Here are 15 crystals that contain tin, each with its bulk modulus, transverse speed of sound and elastic constant C44 as calculated with rigid-ion Morse in LAMMPS 22 Jul 2025.

```
crystal              bulk modulus (GPa)  transverse speed of sound (km/s)  C44 (GPa)
SnO2 (P4_2/mnm)                   213.7                               4.1        125
Ba2GeSnO6 (P4/mmm)                167.1                               3.7        121
Ba3TiSn2O9 (P4/mmm)               156.4                               3.7        107
ZrMn2SnO6 (R3)                    171.2                               4.0        106
NiSnO3 (R3c)                      187.1                               3.9        105
MnSnO3 (R3c)                      166.4                               3.8         99
Ca2TiSnO6 (Fm-3m)                 168.1                               4.5         96
Ba7CaSn8O24 (Pm-3m)               154.5                               3.6         94
Ba4ZrSn3O12 (Im-3m)               159.8                               3.7         93
BaSr2Sn3O9 (P-3m1)                154.6                               3.7         92
Ba2SrSn3O9 (P-3m1)                154.2                               3.7         90
BaCaSn2O6 (P4/mmm)                155.9                               3.8         83
Sr3TiSnO7 (I4mm)                  128.6                               3.5         57
AlCuSn2O6 (R3)                    163.6                               3.2         53
CaZnSn2O6 (R3)                    130.3                               3.2         49
```

Compare Ba2GeSnO6 and Ca2TiSnO6. Their bulk modulus is nearly equal, 167.1 GPa and 168.1 GPa, while their transverse speed of sound clearly differs, 3.7 km/s and 4.5 km/s. On the whole, the bulk modulus and the transverse speed of sound rise together, though not in every case. AlCuSn2O6 and Ba2SrSn3O9 go against this. AlCuSn2O6 has the higher bulk modulus (163.6 GPa against 154.2 GPa), yet its transverse speed of sound is lower (3.2 km/s against 3.7 km/s). Ba2GeSnO6 and BaCaSn2O6 break the pattern too. With 167.1 GPa, Ba2GeSnO6 has the higher bulk modulus of the two, while BaCaSn2O6 has 155.9 GPa. Even so, Ba2GeSnO6 has the lower transverse speed of sound: 3.7 km/s, compared with 3.8 km/s for BaCaSn2O6.